**Films with (11-20) faces that contain oxygen: ionisation energy, electron affinity and band gap**

Here we look at 7 films with (11-20) faces that contain oxygen. Their ionisation energy, electron affinity and band gap were calculated with r2SCAN, using the unnamed plane-wave code, and are given in the table. All crystal structures come from an earlier relaxation with PBE.

\begin{tabular}{lrrrrr}
\hline
crystal & crystal structure & film & ionisation energy (eV) & electron affinity (eV) & band gap (eV) \\
\hline
LaAgO2(11-20) & P6\_3/mmc & 9.6 Å & 4.22 & 1.5 & 2.692 \\
RbLuSO(11-20) & R3m & 5.5 Å & 4.39 & 2.0 & 2.426 \\
RbScO2(11-20) & P6\_3/mmc & 6.6 Å & 3.50 & 0.6 & 2.896 \\
CoAgO2(11-20) & P6\_3/mmc & 7.2 Å & 4.73 & 4.6 & 0.169 \\
LiNbO3(11-20) & R3c & 5.2 Å & 7.08 & 3.3 & 3.745 \\
MgTiO3(11-20) & R-3 & 7.6 Å & 7.14 & 4.0 & 3.152 \\
KBrO3(11-20) & R3m & 18.1 Å & 6.65 & 2.1 & 4.508 \\
\hline
\end{tabular}

Looking at the ionisation energy, the two ends are MgTiO3(11-20) (7.14 eV) and RbScO2(11-20) (3.50 eV). Crystals with a larger electron affinity mostly also have a higher ionisation energy. This does not hold for CoAgO2(11-20) and LiNbO3(11-20), though: the electron affinity of CoAgO2(11-20) is larger (4.6 eV compared with 3.3 eV), yet its ionisation energy is lower than that of LiNbO3(11-20) (4.73 eV compared with 7.08 eV).